# Maximum atomic spin moment and gap between filled and empty levels of point defects in crystals that contain silicon

The maximum atomic spin moment and gap between filled and empty levels shown here for 14 point defects in crystals that contain silicon are calculated values. VASP was used, with LAK as the method. All structures had been relaxed beforehand, with r2SCAN.

| crystal | crystal structure | defect | max. spin moment of an atom (μB) | gap between filled and empty levels (eV) |
|---|---|---|---|---|
| SiGe5N8 | Pm | Ga-doped, cell of 28 atoms | 0.19 | 0.00 |
| Si5GeN8 | Pm | Si vacancy (site 2 of 5), cell of 27 atoms | 0.75 | 0.00 |
| Mg2SiSnO6 | R3 | Ga-doped, cell of 40 atoms | 0.11 | 0.00 |
| SiC | zinc blende | 6.25% V | 1.00 | 0.00 |
| LaTaSi2O8 | I-4m2 | La vacancy, cell of 47 atoms | 0.27 | 0.00 |
| Si3GeO8 | C2 | B-doped, cell of 24 atoms | 0.26 | 0.34 |
| SiGe2Sn3N8 | Imm2 | N interstitial, cell of 29 atoms | 0.45 | 0.36 |
| Mg4Si2GeSnN8 | P1 | Sb-doped, cell of 32 atoms | 0.25 | 0.38 |
| TiSi2GeO8 | Immm | P-doped, cell of 36 atoms | 0.40 | 0.43 |
| Hf3Si3N8 | C2 | N vacancy (site 4 of 4), cell of 27 atoms | 0.36 | 0.73 |
| Si3Ge3N8 | Cc | N vacancy (site 6 of 8), cell of 27 atoms | 0.19 | 1.15 |
| Al2SiO5 | P-1 | Si vacancy (site 1 of 2), cell of 31 atoms | 0.76 | 1.51 |
| Si2N2O | Cmc2_1 | N vacancy, cell of 29 atoms | 0.20 | 1.60 |
| SiO2 | P3_221 | H-doped, cell of 27 atoms | 0.29 | 2.64 |

The maximum atomic spin moment of SiC with 6.25% V, 1.00 μB, is the largest value in the table. At the other end, 0.11 μB is obtained for Ga-doped Mg2SiSnO6. The gap between filled and empty levels cannot be told from the maximum atomic spin moment here, since no clear relation between the two is found.